For 6 crystals of space group P4/mmm, the table gives the basal-plane Drude plasma energy, mean nearest-neighbour distance and basal-plane product of resistivity and mean free path as calculated with PBEsol in ABINIT 10.8.3. Unlike the other columns, the mean atomic mass is fixed by the chemical formula.

```
crystal  basal-plane Drude plasma energy (eV)  mean nearest-neighbour distance (Å)  mean atomic mass (u)  basal-plane product of resistivity and mean free path (×10⁻¹⁶ Ω m²)
AgPt                                     7.57                               2.7551                 151.5                                                                  6.7
AuPt                                     7.07                               2.8100                 196.0                                                                  6.8
TaNbC2                                   7.74                               2.2224                  74.5                                                                  7.2
TiAl                                     5.10                               2.7973                  37.4                                                                  8.0
AlRu2Si                                  6.69                               2.5221                  64.3                                                                  8.9
ZrHfC2                                   3.21                               2.3200                  73.4                                                                 30.8
```

- The basal-plane product of resistivity and mean free path ranges from 6.7 ×10⁻¹⁶ Ω m² for AgPt to 30.8 ×10⁻¹⁶ Ω m² for ZrHfC2.
- In most cases, a crystal whose basal-plane product of resistivity and mean free path is larger has a lower basal-plane Drude plasma energy.
- TaNbC2 and AgPt run against this tendency. TaNbC2 has the larger basal-plane product of resistivity and mean free path, 7.2 ×10⁻¹⁶ Ω m² against 6.7 ×10⁻¹⁶ Ω m², but its basal-plane Drude plasma energy, 7.74 eV, is higher than the 7.57 eV of AgPt.